### Longitudinal speed of sound, c-axis phonon-limited resistivity at 300 K and electron mean free path at 300 K of crystals of space group P-6m2 that contain tin

The table below lists longitudinal speed of sound, c-axis phonon-limited resistivity at 300 K and electron mean free path at 300 K for 9 crystals of space group P-6m2 that contain tin, calculated with PBEsol in the unnamed plane-wave code.

| crystal | longitudinal speed of sound (km/s) | c-axis phonon-limited resistivity at 300 K (μΩ cm) | electron mean free path at 300 K (nm) |
|---|---|---|---|
| In2Ni3Sn | 4.8 | 4 | 13.46 |
| InCu6Sn | 4.5 | 6 | 13.74 |
| Ni3Cu3Sn2 | 5.0 | 7 | 10.82 |
| InAg6Sn | 3.8 | 7 | 14.78 |
| InCu2Sn | 4.1 | 8 | 16.45 |
| Cu3Pd3Sn2 | 4.5 | 10 | 8.41 |
| InNi6Sn | 5.3 | 11 | 14.84 |
| InAu2Sn | 3.2 | 17 | 10.99 |
| Ti4InSnC2 | 6.7 | 37 | 11.30 |

In this set, c-axis phonon-limited resistivity at 300 K does not follow longitudinal speed of sound in any clear way.